## Maximum shift of a host atom and outward shift of the neighbours across antimony vacancies

Calculated maximum shift of a host atom and outward shift of the neighbours for 10 antimony vacancies follow. Method: PBE, program: VASP.

| crystal | crystal structure | defect | max. shift of a host atom (Å) | mean outward shift of neighbours (Å) |
|---|---|---|---|---|
| Sb4Te5Se | Cm | Sb vacancy (site 2 of 4), cell of 29 atoms | 0.3 | 0.09 |
| AlIn2SbAs2 | Imm2 | Sb vacancy, cell of 29 atoms | 0.7 | -0.10 |
| Sb2AsNF | C2/m | Sb vacancy (next to 3 N), cell of 29 atoms | 1.8 | 0.62 |
| Al2SbAs | P-4m2 | Sb vacancy, cell of 31 atoms | 0.6 | -0.45 |
| Cs3Sb2Cl9 | P321 | Sb vacancy, cell of 27 atoms | 1.1 | 0.08 |
| AlGaIn2Sb4 | Pmm2 | Sb vacancy (next to 2 Al and 2 In), cell of 31 atoms | 0.7 | -0.08 |
| Ga3InSb4 | P-43m | Sb vacancy, cell of 31 atoms | 1.3 | -0.33 |
| RuSbAs | Pmn2_1 | Sb vacancy, −1% biaxial strain in the (010) plane, cell of 23 atoms | 0.3 | 0.15 |
| Ga2SbP | R3m | Sb vacancy (site 1 of 2), cell of 31 atoms | 1.0 | -0.28 |
| Zr2Co2SbP | R3m | Sb vacancy, cell of 23 atoms | 0.1 | 0.06 |

The Sb vacancy in Sb2AsNF has the largest maximum shift of a host atom, 1.8 Å. The Sb vacancy in Zr2Co2SbP has the smallest, 0.1 Å. Maximum shift of a host atom and outward shift of the neighbours show no clear relation in this table.